# A look at estimated Vickers hardness and transverse speed of sound in crystals of space group Amm2

None of the numbers below were measured. The estimated Vickers hardness and transverse speed of sound of these 12 crystals of space group Amm2 were calculated with PET-OMat-S in UPET. The average atomic mass comes from the chemical formula rather than from the calculations.

| crystal | estimated Vickers hardness (GPa) | transverse speed of sound (km/s) | mean atomic mass (u) |
|---|---|---|---|
| Si5Ge3 | 8 | 4.0 | 45 |
| AlB3N4 | 31 | 7.9 | 14 |
| Al3GaSb3As | 4 | 2.6 | 74 |
| Si5GeSnC | 4 | 2.7 | 43 |
| GaIn3As4 | 4 | 2.2 | 89 |
| Si5GeSn2 | 6 | 3.3 | 56 |
| Al4SbAsP2 | 6 | 3.4 | 46 |
| GaInB6Sb8 | 7 | 2.8 | 76 |
| AlB3P4 | 13 | 5.7 | 23 |
| AlB3Sb4 | 7 | 3.0 | 68 |
| Ga2In2AsP3 | 5 | 2.8 | 67 |
| AlB3As4 | 11 | 4.0 | 45 |

A higher estimated Vickers hardness mostly comes with a higher transverse speed of sound. Not every crystal fits. GaInB6Sb8 has an estimated Vickers hardness of 7 GPa and Si5GeSn2 one of 6 GPa, so the estimated Vickers hardness of GaInB6Sb8 is higher. Yet the transverse speed of sound of GaInB6Sb8 is lower: 2.8 km/s against 3.3 km/s. The 5 crystals that contain boron have a mean estimated Vickers hardness of 14 GPa, compared with 5 GPa for the rest.